**Calculated density, shear modulus and volume per atom of crystals of space group P-6m2**

This table holds calculated density, shear modulus and volume per atom for 6 crystals of space group P-6m2. The method was optB88-vdW, run in SIESTA. Unlike the other columns, the mean atomic mass is fixed by the formula. It was not calculated.

| crystal | mean atomic mass (u) | density (g/cm³) | shear modulus (GPa) | volume per atom (Å³) |
|---|---|---|---|---|
| BaAgAs | 106.7 | 6.3 | 30.2 | 28.15 |
| BaLiAs | 73.1 | 4.5 | 23.9 | 27.26 |
| WMoTe4 | 131.7 | 8.1 | 31.6 | 26.87 |
| GaInS2 | 62.2 | 4.2 | 20.0 | 24.63 |
| MoTeSe | 100.8 | 6.9 | 31.0 | 24.16 |
| WMoO4 | 57.3 | 8.3 | 64.3 | 11.46 |

The shear modulus and the density put the crystals in one and the same order. No crystal is out of place. WMoO4 has the highest shear modulus in the table, at 64.3 GPa. GaInS2 has the lowest, at 20.0 GPa. Split the table in two. The 3 crystals that contain molybdenum average 42.3 GPa in shear modulus. The others average 24.7 GPa.